Band gap and ionisation energy for a set of films that contain oxygen

Listed here are 12 films that contain oxygen together with their band gap and ionisation energy, each calculated with SCAN in VASP. Prior to these calculations, all structures had been relaxed using PBEsol.

\begin{tabular}{lrrrr}
\hline
crystal & crystal structure & film & band gap (eV) & ionisation energy (eV) \\
\hline
SiO2(100) & P4\_12\_12 & 7.5 Å & 6.306 & 8.46 \\
TiO2(10-11) & P3\_121 & 7.8 Å & 3.813 & 8.26 \\
Zn2Te3O8(001) & C2/c & 11.5 Å & 3.638 & 6.12 \\
HfTiO4(110) & I4\_1md & 9.4 Å & 3.348 & 8.00 \\
Na2ZnGeO4(110) & C222\_1 & 10.9 Å & 3.178 & 5.76 \\
BaBiBrO2(100) & I4mm & 4.1 Å & 2.977 & 5.75 \\
Ti3SeO5(001) & – & 14 Å, Se at the surface & 1.897 & 6.96 \\
RbNaLi2O2(100) & Pmn2\_1 & 5.2 Å & 1.688 & 2.74 \\
SnO2(001) & rutile & 4.8 Å & 0.856 & 6.58 \\
Ga2CuAgO4(11-20) & P-6m2 & 4.5 Å & 0.584 & 4.75 \\
Mg4ZnO5(100) & C2/m & 17.2 Å & 0.505 & 4.42 \\
Pt3S2O(101) & – & 9 Å, O at the surface & 0.479 & 5.40 \\
\hline
\end{tabular}

SiO2(100) shows the highest ionisation energy, 8.46 eV, whereas RbNaLi2O2(100) shows the lowest, 2.74 eV. There is a general tendency for the ionisation energy to be higher in crystals whose band gap is larger. Comparing BaBiBrO2(100) with SnO2(001) gives a counterexample. The band gap is larger for BaBiBrO2(100) (2.977 eV against 0.856 eV), while the ionisation energy is lower (5.75 eV against 6.58 eV).